Calculated volume per atom and density of crystals of space group P4/mmm that contain nitrogen

What follows is a table of 11 crystals of space group P4/mmm that contain nitrogen. The volume per atom and density given for each were calculated in MACE 0.3.16 with MACE-MPA-0.

<table>
<tr><th>crystal</th><th>volume per atom (Å³)</th><th>density (g/cm³)</th></tr>
<tr><td>Ti6AlInN2</td><td>14.5</td><td>5.242</td></tr>
<tr><td>TiCrCN</td><td>8.9</td><td>5.845</td></tr>
<tr><td>MgCo2CuN</td><td>11.8</td><td>6.195</td></tr>
<tr><td>Mn4Co4CN</td><td>10.5</td><td>7.609</td></tr>
<tr><td>Ni8CN</td><td>10.1</td><td>8.141</td></tr>
<tr><td>HfTiCN</td><td>11.0</td><td>9.509</td></tr>
<tr><td>HfInN2</td><td>12.4</td><td>10.783</td></tr>
<tr><td>TaNbCN</td><td>11.1</td><td>11.242</td></tr>
<tr><td>Hf3NbN4</td><td>11.5</td><td>12.326</td></tr>
<tr><td>HfTaN2</td><td>11.3</td><td>14.270</td></tr>
<tr><td>Ta2CN</td><td>11.0</td><td>14.697</td></tr>
</table>

If one sorts the table by density, the volume per atom shows no clear pattern along the list. The density of a crystal is its mean atomic mass divided by its volume per atom. With the mass in u and the volume in Å³, multiplying this quotient by 1.6605 gives the density in g/cm³. Of all the crystals in the table, Ti6AlInN2 has the largest volume per atom, 14.5 Å³, and TiCrCN the smallest, 8.9 Å³.